The table lists the degree of spin polarisation near the Fermi level, density of states near the Fermi level and net spin moment per atom of 12 crystals of four elements, calculated with AM05 in VASP 6.6.1. The calculations were performed on structures relaxed beforehand with PBE. The mean atomic mass is included for reference. It is derived from the formula rather than from the calculations.

```
crystal     structure  degree of spin polarisation (%)  DOS within 0.2 eV of the Fermi level (states/eV per atom)  net moment per atom (μB)  mean atomic mass (u)
Fe2Co2NiPd     P4/mmm                             70.1                                                       0.98                      1.67                 65.78
Mn6Zn2BN       P4/mmm                             33.7                                                       0.68                      1.40                 48.52
Mn2FeSnO6          R3                             65.0                                                       0.75                      1.20                 38.04
Fe2CuAuBi2      P-4m2                             56.3                                                       0.99                      0.84                131.69
MnBiSO2          P4mm                            100.0                                                       0.15                      0.80                 65.60
ScTaFe3Pt3      P-4m2                             86.1                                                       0.67                      0.71                122.34
Zn2Co6BN       P4/mmm                             44.0                                                       1.05                      0.25                 50.92
HfRuPb2O6      P4/mmm                              9.4                                                       0.37                      0.16                 79.00
HfTi2PbO6         R32                             31.6                                                       0.50                      0.13                 57.74
RbAlCuN2        P-4m2                             22.0                                                       0.56                      0.11                 40.80
CoAgSnSb       Pmn2_1                             17.4                                                       0.66                      0.06                101.82
Al3CoCuRu        Amm2                              8.2                                                       0.48                      0.05                 50.75
```

No crystal in the table exceeds the net spin moment per atom of Fe2Co2NiPd (1.67 μB), and none falls below that of Al3CoCuRu (0.05 μB). A higher degree of spin polarisation near the Fermi level is, for most entries, accompanied by a larger net spin moment per atom.

This does not apply to every pair. ScTaFe3Pt3 has a higher degree of spin polarisation near the Fermi level than Mn6Zn2BN (86.1 % and 33.7 %) and nevertheless a smaller net spin moment per atom (0.71 μB and 1.40 μB). A further deviation concerns MnBiSO2. Its degree of spin polarisation near the Fermi level is higher than that of Fe2Co2NiPd (100.0 % against 70.1 %), but its net spin moment per atom is nevertheless smaller, at 0.80 μB compared with 1.67 μB for Fe2Co2NiPd. Separating the 4 crystals that contain iron from the others gives mean net spin moments per atom of 1.10 μB and 0.37 μB, respectively.